Calculations with r2SCAN, carried out in GPAW, give the band gaps of the 10 crystals that contain indium listed below. The crystal structures had been relaxed beforehand with PBEsol. Derived from the formula alone, the mean atomic mass is not a calculated result.

\begin{tabular}{lrr}
\hline
crystal & band gap (eV) & mean atomic mass (u) \\
\hline
AlInBiAs (Pmm2) & 0.0 & 106 \\
Al2GaInSb4 (Pm) & 0.6 & 91 \\
AlGaIn2Sb2As2 (Pm) & 0.3 & 90 \\
In3As2P (P3m1) & 0.4 & 88 \\
In2PN (P-4m2) & 0.0 & 69 \\
Al3InAs4 (P-43m) & 1.9 & 62 \\
Y2GaInN4 (P2/m) & 2.1 & 52 \\
ScInN2 (P-3m1) & 1.1 & 47 \\
Al3Ga2In3N8 (Cm) & 1.8 & 42 \\
InFeH2O4 (Amm2) & 1.7 & 30 \\
\hline
\end{tabular}

Where the band gap is larger, the mean atomic mass is mostly lower. Al2GaInSb4 and In2PN run against this tendency: the band gap of Al2GaInSb4 is larger (0.6 eV against 0.0 eV), yet its mean atomic mass is higher (91 u against 69 u).